### Calculated ionisation energy, band gap and electron affinity for films with (110) faces that contain carbon

Each row gives one of 6 films with (110) faces that contain carbon, with the ionisation energy, band gap and electron affinity calculated with r2SCAN in the unnamed plane-wave code.

| crystal | crystal structure | film | ionisation energy (eV) | band gap (eV) | electron affinity (eV) |
|---|---|---|---|---|---|
| Si4GeC(110) | P-1 | 13.8 Å | 5.02 | 0.245 | 4.77 |
| TaC(110) | zinc blende | 6.8 Å | 4.33 | 0.284 | 4.05 |
| Mg2C(110) | antifluorite | 11.5 Å | 4.07 | 0.800 | 3.27 |
| C(110) | diamond | 18.9 Å, H-capped | 2.96 | 2.368 | 0.59 |
| HC2N3(110) | Cmc2_1 | 7.7 Å | 6.82 | 3.381 | 3.44 |
| ZnCN2(110) | I-42d | 15.5 Å | 6.30 | 3.407 | 2.89 |

A larger electron affinity mostly goes with a smaller band gap. HC2N3(110) runs against this: its electron affinity is larger than that of Mg2C(110) (3.44 eV against 3.27 eV), yet its band gap is larger (3.381 eV against 0.800 eV). At 3.407 eV, the band gap of ZnCN2(110) is the largest in the table. That of Si4GeC(110), at 0.245 eV, is the smallest.